# Minimum direct gap, density and mean nearest-neighbour distance of crystals of space group P4/nmm

For 17 crystals of space group P4/nmm, the minimum direct gap, density and mean nearest-neighbour distance were calculated with PBE in Quantum ESPRESSO, and the results are collected below. The volumes here come from PBE, which typically makes them slightly larger than measured and the densities slightly lower.

\begin{tabular}{lrrr}
\hline
crystal & minimum direct gap (eV) & density (g/cm³) & mean nearest-neighbour distance (Å) \\
\hline
SrIBr & 3.268 & 4.176 & 3.337 \\
PbIBr & 1.844 & 6.016 & 3.315 \\
RbCuTe & 0.552 & 5.064 & 3.028 \\
BaHCl & 3.485 & 4.048 & 2.871 \\
BaClF & 5.466 & 4.392 & 2.871 \\
SrClF & 5.955 & 3.856 & 2.720 \\
SrHCl & 4.043 & 3.449 & 2.698 \\
SrAgSeF & 1.044 & 5.893 & 2.657 \\
CaClF & 5.681 & 2.959 & 2.573 \\
LaCuSeO & 1.495 & 6.725 & 2.456 \\
BaZnNF & 1.559 & 5.902 & 2.395 \\
ZrSO & 0.800 & 5.553 & 2.383 \\
LuN & 0.698 & 10.850 & 2.223 \\
MgSnO2 & 2.208 & 5.082 & 2.156 \\
GaInN2 & 0.879 & 7.678 & 2.115 \\
TaVO5 & 1.936 & 5.471 & 1.746 \\
NbPO5 & 3.510 & 3.838 & 1.602 \\
\hline
\end{tabular}

- On the whole, the density is lower where the minimum direct gap is larger, although the rule is not strict.
- Not every pair fits, however. Compared with RbCuTe, PbIBr has the larger minimum direct gap, 1.844 eV against 0.552 eV, and still its density of 6.016 g/cm³ is higher than the 5.064 g/cm³ of RbCuTe.
- LaCuSeO and ZrSO also go against the tendency. With 1.495 eV for LaCuSeO and 0.800 eV for ZrSO, LaCuSeO has the larger minimum direct gap, and yet its density of 6.725 g/cm³ is higher than that of ZrSO at 5.553 g/cm³.
- The highest density belongs to LuN (10.850 g/cm³) and the lowest to CaClF (2.959 g/cm³).
- The 3 crystals that contain nitrogen have a mean density of 8.143 g/cm³, against 4.752 g/cm³ for the others.